In a series of GPAW calculations with RPBE, the band gaps were determined for 6 crystals of space group R3 that contain nitrogen, and the table summarizes the outcome. The geometries entering the calculations had been obtained earlier by relaxation with PBE. The mean atomic mass in the table is not a result of the calculations but follows directly from the chemical formula.

```json
[
  {"crystal": "Zr3Sn3N8", "mean atomic mass (u)": 52.99, "band gap (eV)": 1.05},
  {"crystal": "Hf3Ge3N8", "mean atomic mass (u)": 61.82, "band gap (eV)": 1.20},
  {"crystal": "Zr3Ge3N8", "mean atomic mass (u)": 43.12, "band gap (eV)": 1.21},
  {"crystal": "Zr3Si3N8", "mean atomic mass (u)": 33.57, "band gap (eV)": 2.48},
  {"crystal": "Hf3Si3N8", "mean atomic mass (u)": 52.27, "band gap (eV)": 2.82},
  {"crystal": "Si3Ge3N8", "mean atomic mass (u)": 29.59, "band gap (eV)": 2.91}
]
```

As a rule, though not without exceptions, the crystals with a larger band gap are those with a lower mean atomic mass. One pair that departs from this trend is Hf3Ge3N8 and Zr3Sn3N8. Although the band gap of Hf3Ge3N8 is larger (1.20 eV compared with 1.05 eV), its mean atomic mass of 61.82 u is higher than the 52.99 u found for Zr3Sn3N8.

The band gap spans a range from 1.05 eV for Zr3Sn3N8 up to 2.91 eV for Si3Ge3N8. The 3 crystals that contain silicon have a mean band gap of 2.74 eV, while the remaining crystals average 1.15 eV. Hf3Ge3N8 and Zr3Ge3N8 have nearly the same band gap, 1.20 eV and 1.21 eV, but clearly different values of mean atomic mass, namely 61.82 u and 43.12 u.